Crystals of space group C2/m that contain selenium, calculated minimum direct gap and volume per atom

For 14 crystals of space group C2/m that contain selenium we calculated the minimum direct gap and volume per atom with PBE in Quantum ESPRESSO. The values are set out in the following table.

```
crystal,minimum direct gap (eV),volume per atom (Å³)
Lu4HfSe4O4,1.00,18.69
Lu4ZrSe4O4,0.72,18.76
Mg4ZnSe5,1.22,20.59
Ge6Te3Se2S,0.25,24.38
TlBiSeO,0.51,24.41
Pb5SeS4,0.48,27.63
Pb3SeS2,0.45,28.03
TlBiSeS,0.42,29.20
Pb3TeSe2,0.54,31.72
Pb6Te3Se2S,0.63,32.01
Pb5Te2Se3,0.59,32.03
TlBiTeSe,0.39,33.25
RbKLa2Se4,2.40,33.82
Pb6Te5Se,0.74,34.38
```

Of the crystals listed, RbKLa2Se4 has the largest minimum direct gap (2.40 eV) and Ge6Te3Se2S the smallest (0.25 eV). In this table there is no clear relationship between volume per atom and minimum direct gap. Although the volume per atom of TlBiTeSe (33.25 Å³) is close to that of RbKLa2Se4 (33.82 Å³), their minimum direct gaps differ markedly: 0.39 eV against 2.40 eV.